For 10 crystals that contain iron, the table gives mean nearest-neighbour distance, Debye temperature and elastic constant C11. The values come from EAM calculations run in LAMMPS.

\begin{tabular}{lrrrr}
\hline
crystal & structure & mean nearest-neighbour distance (Å) & elastic Debye temperature (K) & C11 (GPa) \\
\hline
FeNiPt & P3m1 & 2.514 & 268 & 272 \\
FeCoPt2 & I-4m2 & 2.617 & 271 & 285 \\
Fe3Pd4Pt & I4/mmm & 2.661 & 317 & 237 \\
FeNi5Pt2 & P4/mmm & 2.530 & 325 & 317 \\
Fe4CoNi5 & P4/mmm & 2.507 & 389 & 267 \\
Fe2Ni9Pt & P4/mmm & 2.489 & 390 & 228 \\
FeNi2Cu & R3m & 2.502 & 391 & 264 \\
Fe4Co3Ni & Im-3m & 2.456 & 403 & 200 \\
Fe7Pt & Im-3m & 2.465 & 425 & 273 \\
Fe2Ni5 & R-3m & 2.454 & 443 & 286 \\
\hline
\end{tabular}

Crystals with a larger mean nearest-neighbour distance mostly have a lower Debye temperature. Fe3Pd4Pt and FeNiPt go against this: Fe3Pd4Pt has the larger mean nearest-neighbour distance of the two (2.661 Å against 2.514 Å), yet its Debye temperature is higher, 317 K against 268 K.